We report the density of states near the Fermi level and work function of 12 films with (010) faces that contain silicon. All values were obtained from LDA calculations performed with SIESTA 5.4.2. Prior to these calculations, all structures had been relaxed using PBEsol.

| crystal | crystal structure | film | DOS within 0.2 eV of the Fermi level (states/eV per atom) | work function (eV) |
|---|---|---|---|---|
| TaW3Si8(010) | Cmmm | 3.9 Å | 0.975 | 4.571 |
| TiCoSi(010) | Pnma | 7.3 Å | 0.952 | 4.492 |
| ZrSi(010) | Cmcm | 9.9 Å | 0.894 | 3.133 |
| MnCoSi(010) | Pnma | 5.4 Å | 0.808 | 4.701 |
| ZrTiSi4(010) | Amm2 | 5.4 Å | 0.788 | 4.345 |
| TiIrSi(010) | Pnma | 7.7 Å | 0.783 | 4.604 |
| HfNiSiGe(010) | P2_1/m | 3.7 Å | 0.777 | 4.514 |
| HfPtSi2(010) | Pmc2_1 | 6.8 Å | 0.651 | 3.131 |
| ZrTiSi2(010) | Pmc2_1 | 15.4 Å | 0.628 | 3.655 |
| Ba2SrSi6(010) | C2/m | 6.0 Å | 0.554 | 3.264 |
| NiPdSiGe(010) | P2_1/m | 6.9 Å | 0.464 | 4.742 |
| SiGeP2(010) | Cm | 8.6 Å | 0.249 | 5.002 |

For the crystals listed, the density of states near the Fermi level shows no evident dependence on the work function. The work function of MnCoSi(010) (4.701 eV) is close to that of NiPdSiGe(010) (4.742 eV), whereas their density of states near the Fermi level values, 0.808 states/eV per atom and 0.464 states/eV per atom, are distinctly different. The work function ranges from 3.131 eV for HfPtSi2(010) to 5.002 eV for SiGeP2(010).